The table lists the formation energy, density and minimum direct gap of 9 crystals of three elements, calculated with RPBE+D3 in GPAW.

```
crystal	structure	formation energy (eV/atom)	density (g/cm³)	minimum direct gap (eV)
B4PN3	P-6m2	-0.173	2.2	0.2
B4AsN3	P-6m2	0.310	2.8	0.4
Ga3As2P	Imm2	-0.386	4.8	0.8
GePbP2	P3m1	0.073	5.0	0.3
SnPbP2	P3m1	0.035	5.0	0.7
SiSnC2	P3m1	0.412	5.3	2.2
Sb2Te2S	R3m	-0.165	5.9	0.6
Bi2Te2S	R3m	-0.284	7.3	0.8
ZnHg2Te3	C2	-0.162	7.7	0.9
```

Minimum direct gap ranges from 0.2 eV for B4PN3 to 2.2 eV for SiSnC2. On the whole, sorting by density also sorts by minimum direct gap, with some departures. An exception: Sb2Te2S, with density 5.9 g/cm³, has a minimum direct gap of 0.6 eV, while Ga3As2P, with density 4.8 g/cm³, has 0.8 eV. So Sb2Te2S has the higher density, but its minimum direct gap is smaller.